**The band gaps of crystals of space group I-4m2 that contain sulfur from calculation**

The calculations used LDA as implemented in GPAW 26.7.0. They were carried out for 10 crystals of space group I-4m2 that contain sulfur. The table gives the resulting band gaps. The crystal structures had been relaxed with PBEsol before these calculations. Unlike the other columns, the mean atomic mass is fixed by the formula.

| crystal | band gap (eV) | mean atomic mass (u) |
|---|---|---|
| MgHg2S3 | 0.43 | 87 |
| Cd2HgS3 | 0.33 | 87 |
| Zn3Te2S | 0.92 | 81 |
| Zn2Cd3TeS4 | 0.25 | 72 |
| MgCd2SeS2 | 1.17 | 65 |
| InGeSbS4 | 0.00 | 62 |
| MgCd2S3 | 1.50 | 58 |
| Y2MoGeS8 | 0.65 | 50 |
| MgCu2SeS2 | 0.00 | 49 |
| MgZn2S3 | 2.28 | 42 |

In the series MgZn2S3 2.28 eV, MgCd2S3 1.50 eV, MgHg2S3 0.43 eV, one element moves down its group. The band gap falls at each step. The mean atomic masses and the band gaps of these crystals appear unrelated. Split the table into the 5 crystals that contain magnesium and the others. The mean band gap is 1.08 eV in the first group. It is 0.43 eV in the second.